For 6 crystals of space group I4/mcm that contain oxygen, the table reports density, lattice parameter c and mean nearest-neighbour distance as obtained from calculations with PET-OMat-S+D3(BJ). These calculations were carried out in UPET.

| crystal | density (g/cm³) | c (Å) | mean nearest-neighbour distance (Å) |
|---|---|---|---|
| BaZrO3 | 6.15 | 8.42 | 2.2683 |
| MgZrO3 | 4.35 | 7.99 | 2.1120 |
| MgSnO3 | 5.29 | 7.86 | 2.0822 |
| LaAlO3 | 6.52 | 7.61 | 2.0288 |
| MgTiO3 | 3.82 | 7.52 | 1.9877 |
| SrCu2B2O6 | 4.06 | 6.62 | 1.5903 |

BaZrO3 shows the largest lattice parameter c in the table, with 8.42 Å. SrCu2B2O6 lies at the other end, with 6.62 Å. The ranking by mean nearest-neighbour distance and the ranking by lattice parameter c coincide for every crystal in the table.